For 9 crystals that contain strontium, the table lists band gap and Young's modulus as calculated at the PBE level in CP2K. I did not calculate the mean atomic mass. It follows from the chemical formula.

```
crystal           structure  band gap (eV)  mean atomic mass (u)  Young's modulus (GPa)
SrCaTi2O6             Fm-3m           1.79                 31.94                    268
SrTaO3     cubic perovskite           0.00                 63.31                    222
SrAs2O6               P-31m           2.87                 37.05                    142
Sr6BiPN2              Fm-3m           0.32                 79.37                     91
BaSrF4                 R-3m           6.40                 50.16                     70
Sr4Te3Se              Pm-3m           2.05                101.53                     58
CsSrF3     cubic perovskite           6.12                 55.50                     52
SrIn2Si2             I4/mmm           0.00                 74.69                     33
Sr5Pb3               I4/mmm           0.00                132.46                     32
```

I find the largest value of Young's modulus for SrCaTi2O6, 268 GPa, and the smallest for Sr5Pb3, 32 GPa. Where the Young's modulus is higher, the mean atomic mass tends to be lower. Sr6BiPN2 and CsSrF3 go against this: Sr6BiPN2 has the higher Young's modulus of the two (91 GPa against 52 GPa), yet its mean atomic mass is higher (79.37 u against 55.50 u). I find a mean Young's modulus of 211 GPa for the 3 crystals that contain oxygen and of 56 GPa for the remainder.